Here we look at 11 crystals that contain nickel. Their formation energy and net spin moment per atom were calculated in GPAW with PBE, and the table below shows the results. Only the mean atomic mass stands apart here, as it is obtained from the formula and not from the calculations.

| crystal | structure | formation energy (eV/atom) | mean atomic mass (u) | net moment per atom (μB) |
|---|---|---|---|---|
| Fe3NiPdPt | Pmm2 | -0.1095 | 88.0 | 1.7 |
| Ni3Pd | Pmmm | 0.0374 | 70.6 | 0.6 |
| MnCoNiPd | Pmmm | -0.0094 | 69.7 | 1.5 |
| Fe4Co3Ni3Pd2 | P321 | 0.0412 | 65.8 | 1.6 |
| Co3Ni4Cu3 | P4mm | 0.0372 | 60.2 | 0.7 |
| MnFeNi2 | Pmmm | -0.0041 | 57.0 | 1.9 |
| V4Ni4Si3Sn | P-43m | -0.2478 | 53.5 | 0.3 |
| V4GaNi4Si3 | P-43m | -0.3023 | 49.4 | 0.2 |
| CoNiB | Ima2 | -0.2252 | 42.8 | 0.2 |
| FeNi2TeO6 | R3 | -0.8398 | 39.7 | 0.8 |
| GeNi2O4 | I-42m | -0.9217 | 36.3 | 0.6 |

If you plot the mean atomic mass against the formation energy, most points follow a rising trend, so a higher formation energy usually means a higher mean atomic mass. Not every pair follows the trend. Compare Fe4Co3Ni3Pd2 and Fe3NiPdPt: the formation energy is 0.0412 eV/atom for Fe4Co3Ni3Pd2 and -0.1095 eV/atom for Fe3NiPdPt, while the mean atomic mass is 65.8 u and 88.0 u, so here the mean atomic mass is lower for the crystal whose formation energy is higher. Another counterexample is found in Co3Ni4Cu3 and MnCoNiPd, since Co3Ni4Cu3 has the higher formation energy of the two (0.0372 eV/atom, compared with -0.0094 eV/atom for MnCoNiPd) and yet its mean atomic mass, 60.2 u, is lower than the 69.7 u of MnCoNiPd. As for the formation energy, the two ends of the range are marked by Fe4Co3Ni3Pd2 with 0.0412 eV/atom and by GeNi2O4 with -0.9217 eV/atom. If we split the table into the 4 crystals that contain palladium and the remaining ones, the mean formation energy is -0.0101 eV/atom for the first group and -0.3577 eV/atom for the second. The calculations cannot tell us whether each of these crystals can be made, and a few of them exist only on paper.